Table of formation energy, density of states near the Fermi level and volume per atom for crystals of three elements

The table below covers 15 crystals of three elements. Its columns give the formation energy, density of states near the Fermi level and volume per atom. None of these values was measured. They come from PBEsol calculations in the unnamed plane-wave code. Mean atomic mass comes straight from the chemical formula, not from the calculations.

| crystal | formation energy (eV/atom) | DOS within 0.2 eV of the Fermi level (states/eV per atom) | mean atomic mass (u) | volume per atom (Å³) |
|---|---|---|---|---|
| Cd4PbTe5 (C2/m) | -0.29 | 0.1 | 129.48 | 28.1 |
| PtSnTe4 (C2/m) | -0.25 | 0.4 | 137.36 | 27.3 |
| LiMgBi (half-Heusler) | -0.29 | 0.2 | 80.08 | 22.7 |
| CuAu2Sb2 (I4/mmm) | 0.30 | 0.5 | 140.20 | 21.3 |
| SrRuS3 (Imma) | -0.84 | 0.9 | 56.97 | 19.7 |
| ZrPdSi (P-62m) | -1.04 | 0.4 | 75.24 | 16.1 |
| HfPdSi2 (Pmc2_1) | -0.53 | 0.4 | 85.27 | 15.8 |
| TaPtMo2 (P4_2/mmc) | -0.22 | 1.1 | 141.98 | 15.8 |
| NiIrRu2 (P3m1) | 0.03 | 1.0 | 113.26 | 12.9 |
| Ti2CN (R3m) | -0.90 | 0.4 | 30.44 | 12.2 |
| YSc4N5 (I4/mmm) | -1.98 | 0.0 | 33.88 | 11.8 |
| Al3Co3Ni2 (P4mm) | -0.22 | 1.0 | 46.89 | 11.6 |
| TaVO4 (Cmmm) | -2.62 | 0.5 | 49.31 | 10.9 |
| TiWO4 (Cmmm) | -2.50 | 0.6 | 49.28 | 10.7 |
| TiAl3O6 (R3) | -2.97 | 0.5 | 22.48 | 9.1 |

The largest volume per atom belongs to Cd4PbTe5 (28.1 Å³). The smallest volume per atom belongs to TiAl3O6 (9.1 Å³). In most cases a higher mean atomic mass goes with a larger volume per atom. Take TaPtMo2 and LiMgBi. The mean atomic mass of TaPtMo2 is higher, 141.98 u against 80.08 u. But its volume per atom is smaller, 15.8 Å³ against 22.7 Å³. Among the crystals that contain oxygen, 3 in all, the mean volume per atom is 10.2 Å³. Among the others it is 17.9 Å³.